# Crystals of space group P-4m2 that contain sulfur and their lattice parameter a, shear modulus and elastic constant C33

We consider 14 crystals of space group P-4m2 that contain sulfur. Their lattice parameter a, shear modulus and elastic constant C33 were calculated with MACE 0.3.16 at the MACE-MPA-0 level and are listed below.

```
crystal    a (Å)  shear modulus (GPa)  C33 (GPa)
TiNbS4     4.267                10.88     147.12
Al2CS      3.462                58.63     144.65
ZnBeS2     3.632                43.78     121.75
Al3CuP2S2  3.843                33.74     105.47
Ga3CuP2S2  3.873                33.06      93.38
MgZnS2     3.940                24.35      84.32
Zn2SeS     3.952                28.81      82.41
TlCuS2     4.023                17.40      70.85
Mg2SeS     4.145                18.40      68.20
ZnHgTeS    4.267                12.85      67.77
MgHgS2     4.149                17.23      64.52
CuHgTeS    4.118                 8.03      58.95
Cd2SeS     4.311                13.40      52.86
CdHgTeS    4.452                13.06      48.31
```

The highest shear modulus is found for Al2CS and the lowest for CuHgTeS. A tendency can be seen in the table: a higher shear modulus mostly comes with a smaller lattice parameter a. An exception is Cd2SeS. Its shear modulus of 13.40 GPa exceeds the 8.03 GPa of CuHgTeS, but its lattice parameter a, 4.311 Å, is larger than that of CuHgTeS, 4.118 Å. For the 3 crystals that contain tellurium, the shear modulus averages 11.31 GPa, against 27.24 GPa for the other crystals.